# Band gap, ionisation energy and electron affinity for a set of sheets that contain sulfur

Calculations with r2SCAN in GPAW supply the band gap, ionisation energy and electron affinity of 11 sheets that contain sulfur, and these values make up the table below. The structures on which these results rest had been relaxed with rev-vdW-DF2 beforehand.

| crystal | form | band gap (eV) | ionisation energy (eV) | electron affinity (eV) |
|---|---|---|---|---|
| GaSBr | single layer | 1.776 | 6.70 | 4.92 |
| GeS | 2 layers | 1.686 | 5.12 | 3.44 |
| WS2 | 2 layers | 1.570 | 5.53 | 3.96 |
| Ge4Se3S | single layer | 1.441 | 4.70 | 3.26 |
| HfS2 | single layer | 1.400 | 7.23 | 5.83 |
| Ge2SeS | 3 layers | 1.324 | 4.89 | 3.57 |
| CrSBr | single layer | 1.164 | 6.52 | 5.36 |
| GeSnS2 | single layer | 1.153 | 4.93 | 3.77 |
| Ga2FeS4 | 2 layers | 0.592 | 4.51 | 3.92 |
| TiS2 | 4 layers | 0.340 | 6.52 | 6.18 |
| CoSBr | single layer | 0.255 | 6.03 | 5.77 |

The largest electron affinity in the table belongs to TiS2 (6.18 eV), the smallest to Ge4Se3S (3.26 eV). A higher ionisation energy is generally accompanied by a larger electron affinity in this table.

The tendency does not hold in every case. Compare GeS and Ga2FeS4: the former has the higher ionisation energy (5.12 eV against 4.51 eV), but its electron affinity is smaller (3.44 eV against 3.92 eV). The mean electron affinity is 3.51 eV among the 4 crystals that contain germanium and 5.13 eV among the rest.